Calculations with PBEsol in GPAW 26.7.0 gave the work function, surface energy and mean nearest-neighbour distance of 9 films that contain tungsten. The table below shows the results.

| crystal | crystal structure | film | work function (eV) | surface energy (J/m²) | mean nearest-neighbour distance (Å) |
|---|---|---|---|---|---|
| WMoSi4(100) | C2/m | 3.9 Å | 4.453 | 2.64 | 2.497 |
| HfWTe8(100) | P422 | 13.0 Å | 4.763 | 0.22 | 2.829 |
| WSiGe(001) | C2/m | 6.0 Å | 4.871 | 1.71 | 2.594 |
| WP(100) | Pnma | 8.5 Å | 4.996 | 2.53 | 2.435 |
| TaW(100) | Cmmm | 6.4 Å | 4.137 | 3.90 | 2.643 |
| WMo(100) | Cmmm | 6.3 Å | 4.105 | 3.94 | 2.591 |
| NbWO4(010) | Cmmm | 7.0 Å | 5.257 | 1.15 | 1.942 |
| W2B(101) | I4/mcm | 9.0 Å | 4.448 | 3.70 | 2.314 |
| Ga5W2(100) | P4/mbm | 9.1 Å | 4.521 | 1.70 | 2.595 |

Among these crystals, the work function is largest for NbWO4(010) and smallest for WMo(100). The values are 5.257 eV and 4.105 eV. Crystals with a higher surface energy mostly have a smaller work function. WP(100) and HfWTe8(100) are an exception. WP(100) has the higher surface energy (2.53 J/m² against 0.22 J/m²). Yet its work function is larger, at 4.996 eV against 4.763 eV.